For 19 crystals that contain gold, the density of states near the Fermi level and formation energy listed here come from calculations with PBEsol, carried out in GPAW. The mean atomic mass does not come from the calculations at all but simply from the composition in the formula.

\begin{tabular}{lrrrr}
\hline
crystal & structure & DOS within 0.2 eV of the Fermi level (states/eV per atom) & formation energy (eV/atom) & mean atomic mass (u) \\
\hline
Au3Hg2 & C2/m & 0.272 & 0.01 & 198.42 \\
AuSn & P2\_1/m & 0.407 & -0.20 & 157.84 \\
In2Au3Sb & C2/m & 0.357 & -0.06 & 157.05 \\
Au3PdSn4 & P-3m1 & 0.322 & -0.31 & 146.52 \\
AuSbTe2 & P3m1 & 0.336 & 0.15 & 143.48 \\
In3Au2Sn & R3m & 0.364 & -0.25 & 142.85 \\
AgAuSn & I4mm & 0.270 & -0.10 & 141.18 \\
AlAu2 & I4/mmm & 0.236 & -0.36 & 140.31 \\
In2Au3Pd2Sn3 & P2/m & 0.402 & -0.19 & 138.95 \\
AuPdSn2 & P-3m1 & 0.337 & -0.40 & 135.20 \\
AuPtGe2 & Pnnm & 0.375 & -0.20 & 134.33 \\
Ga2Ag3Au3 & P-6m2 & 0.352 & -0.09 & 131.75 \\
CuAuSn2 & Imm2 & 0.310 & -0.15 & 124.48 \\
CoNiAu2Sn4 & C2/m & 0.509 & -0.24 & 123.30 \\
InCuAgAu & P3m1 & 0.230 & 0.06 & 120.80 \\
Zn2AuIrGe2 & R3m & 0.405 & -0.13 & 110.87 \\
Cu3AuSn4 & C2/m & 0.317 & -0.11 & 107.81 \\
Cu2AuAsS4 & P-42m & 0.409 & -0.11 & 65.90 \\
SrAuH3 & cubic perovskite & 0.144 & -0.37 & 57.52 \\
\hline
\end{tabular}

Knowing the formation energy of a crystal here says little about its mean atomic mass, as the two do not follow each other in any clear way. The 3 crystals in the table that contain palladium have a mean formation energy of −0.30 eV/atom, compared with −0.13 eV/atom for the rest.